### Results for crystals that contain phosphorus: mean nearest-neighbour distance and minimum direct gap

Listed below are 8 crystals that contain phosphorus together with their mean nearest-neighbour distance and minimum direct gap, as obtained from calculations with WC in SIESTA 5.4.2. The results say nothing about whether every crystal listed can be produced. Some of them are known only from calculations.

```
crystal,mean nearest-neighbour distance (Å),minimum direct gap (eV)
InP (wurtzite),2.56,0.6
BaCdPF (P4/nmm),2.65,1.1
Al5AsP4 (Imm2),2.39,1.3
Al2In2AsP3 (Pmm2),2.44,1.4
Al2GaAsP2 (P3m1),2.39,1.5
Al2GaP3 (P3m1),2.38,2.0
B6P (R-3m),1.78,2.4
AlP (zinc blende),2.38,3.3
```

As a rule, though not without exceptions, a larger minimum direct gap is accompanied by a smaller mean nearest-neighbour distance. The trend does not hold for all pairs. The minimum direct gap of BaCdPF is larger than that of InP (1.1 eV against 0.6 eV), but its mean nearest-neighbour distance is larger (2.65 Å against 2.56 Å). The minimum direct gap ranges from 0.6 eV for InP to 3.3 eV for AlP.